For 10 single layers that contain chlorine, we calculated the electron affinity and minimum direct gap with LDA, using SIESTA. The results are collected in the table below.

| crystal | electron affinity (eV) | minimum direct gap (eV) |
|---|---|---|
| LiClO4 | 1.98 | 6.24 |
| Zn3CdCl8 | 3.32 | 4.62 |
| CdCl2 | 3.71 | 4.22 |
| PbClF | 3.98 | 4.07 |
| PbCl2 | 4.41 | 3.46 |
| LiBiCl4 | 4.83 | 3.05 |
| HgCl2 | 4.69 | 2.88 |
| CuCl | 3.83 | 1.76 |
| AgBiCl2O | 3.86 | 0.65 |
| NiRuCl6 | 5.83 | 0.44 |

At the top of the range in electron affinity sits NiRuCl6 with 5.83 eV, and at the bottom LiClO4 with 1.98 eV. As a rule, the minimum direct gap tends to be smaller where the electron affinity is larger. An example that does not fit is PbCl2, whose electron affinity (4.41 eV) is larger than that of CuCl (3.83 eV), although its minimum direct gap (3.46 eV) is larger than that of CuCl (1.76 eV).